Volume per atom and formation energy across a set of crystals that contain magnesium

The table below lists the volume per atom and formation energy of 10 crystals that contain magnesium, all calculated with PBE in SIESTA.

```
crystal     structure  volume per atom (Å³)  formation energy (eV/atom)
Mg2TiGeSe6         R3                  23.6                       −0.82
Mg2ZnPt3         R-3m                  17.0                       −0.67
Y2MgAu2Sn        P3m1                  23.8                       −0.66
MgMnS2             Cm                  18.2                       −0.97
LiMgSn       P6_3/mmc                  22.6                       −0.24
MgZnO2          P-4m2                  12.4                       −2.07
MgGa2O4          Imma                  10.7                       −2.11
MgAu        CsCl type                  18.1                       −0.63
MgSiO3            R-3                   9.2                       −2.69
MgCu3SeS3          Pm                  20.3                       −0.36
```

Compare the formation energy with the volume per atom: where one is higher, the other is usually larger too. The tendency does not hold for MgAu and Mg2TiGeSe6. The formation energy of MgAu is higher, −0.63 eV/atom against −0.82 eV/atom, but its volume per atom, 18.1 Å³, is smaller than that of Mg2TiGeSe6, 23.6 Å³. If we take only the 3 crystals that contain oxygen, we find a mean formation energy of −2.29 eV/atom, compared with −0.62 eV/atom for all others. Of the crystals in the table, LiMgSn has the highest formation energy, −0.24 eV/atom, and MgSiO3 has the lowest, −2.69 eV/atom. Although Mg2ZnPt3 and Y2MgAu2Sn agree closely in formation energy (−0.67 eV/atom and −0.66 eV/atom), the volume per atom of Mg2ZnPt3 is 17.0 Å³ and that of Y2MgAu2Sn is 23.8 Å³.

One should expect PBE to give volumes slightly above the measured ones. The densities are then slightly too low.